## Point defects in crystals that contain sulfur, outward shift of the neighbours, maximum shift of a host atom and density of states near the Fermi level

The table below lists outward shift of the neighbours, maximum shift of a host atom and density of states near the Fermi level for 8 point defects in crystals that contain sulfur, all calculated with PBE+D3(BJ) in GPAW.

```
crystal	crystal structure	defect	mean outward shift of neighbours (Å)	max. shift of a host atom (Å)	DOS within 0.4 eV of the Fermi level (states/eV per atom)
TaWSe2S2	P-6m2	S-on-Se antisite, cell of 24 atoms	-0.02	0.02	0.354
NbMoSe2S2	P-6m2	Se-on-S antisite, cell of 24 atoms	0.03	0.03	0.395
TaMoSe3S	P3m1	Se-on-S antisite, cell of 24 atoms	0.03	0.03	0.359
HfReSe2S2	P-6m2	S-on-Se antisite, cell of 24 atoms	-0.03	0.04	0.410
VMoSe2S2	P-6m2	V vacancy, cell of 23 atoms	0.09	0.10	0.469
Ta2ReWS8	Pmm2	S vacancy (next to 2 Ta and 1 W), cell of 23 atoms	-0.08	0.11	0.188
NbWSe2S2	P-6m2	Se-on-W antisite, cell of 24 atoms	0.10	0.14	0.515
Nb2SeS3	P3m1	Nb vacancy (next to 3 S and 3 Se), cell of 23 atoms	0.04	0.18	0.573
```

In most cases the crystal with the larger outward shift of the neighbours also has the higher density of states near the Fermi level. The Se-on-S antisite in TaMoSe3S and the S-on-Se antisite in HfReSe2S2 don't fit this. The outward shift of the neighbours of the Se-on-S antisite in TaMoSe3S is larger (0.03 Å vs. -0.03 Å), but its density of states near the Fermi level of 0.359 states/eV per atom is lower than the 0.410 states/eV per atom of the S-on-Se antisite in HfReSe2S2. The density of states near the Fermi level runs from 0.188 states/eV per atom for the S vacancy in Ta2ReWS8 up to 0.573 states/eV per atom for the Nb vacancy in Nb2SeS3. On average, the density of states near the Fermi level is 0.300 states/eV per atom for the 3 crystals that contain tantalum and 0.472 states/eV per atom for the others.